# Table of defect formation energy, density of states near the Fermi level and outward shift of the neighbours for point defects in crystals that contain bismuth

This table covers 13 point defects in crystals that contain bismuth. For each it gives defect formation energy, density of states near the Fermi level and outward shift of the neighbours, as calculated with PBE using VASP 6.6.1.

```
crystal	crystal structure	defect	defect formation energy (eV)	DOS within 0.4 eV of the Fermi level (states/eV per atom)	mean outward shift of neighbours (Å)
Al4Bi2SbP	P3m1	Sb vacancy, cell of 31 atoms	2.7	0.24	-0.72
RuBiO3	R3c	Ru-on-Bi antisite, cell of 30 atoms	1.9	0.61	-0.19
LaLuPt2Bi2	R3m	Pt vacancy (next to 4 Bi, 1 La and 3 Lu), cell of 23 atoms	1.8	0.14	-0.05
Bi2TeO2	I4/mmm	Te-on-Bi antisite, cell of 25 atoms	1.8	0.13	-0.12
Pt3Bi2S2	I2_13	S vacancy, cell of 27 atoms	1.6	0.31	-0.12
Pd2BiSb	P-6m2	Sb-on-Pd antisite, cell of 32 atoms	1.5	0.48	0.13
BiSb3Te6	Cm	Te vacancy (site 2 of 6), cell of 29 atoms	1.2	0.16	-0.14
GaBi	zinc blende	Bi-on-Ga antisite, cell of 32 atoms	0.9	0.19	0.28
Mg14AlBi	P-6m2	Mg vacancy (next to 2 Al and 10 Mg), cell of 31 atoms	0.8	0.45	-0.05
Li2ZrRh4Bi	R-3m	Li-on-Rh antisite (14-fold site), cell of 32 atoms	0.3	0.38	0.01
ZnSnBi2	R3m	Sn-on-Bi antisite (next to 1 Sn and 3 Zn), cell of 28 atoms	0.3	0.25	-0.08
InBiSb2Te6	Imm2	Te vacancy (site 6 of 6), cell of 29 atoms	-0.2	0.42	0.06
YRuBi	half-Heusler	Bi-on-Ru antisite, cell of 24 atoms	-0.6	0.88	0.27
```

In general, the higher the defect formation energy, the smaller the outward shift of the neighbours. Not every pair fits. For the Sb-on-Pd antisite in Pd2BiSb the defect formation energy is 1.5 eV, for the Sn-on-Bi antisite in ZnSnBi2 it is 0.3 eV, so the Sb-on-Pd antisite in Pd2BiSb has the higher defect formation energy. Its outward shift of the neighbours, 0.13 Å, is still larger than that of the Sn-on-Bi antisite in ZnSnBi2, -0.08 Å. The defects carry no charge. Atoms are exchanged with the pure elements in the energies given.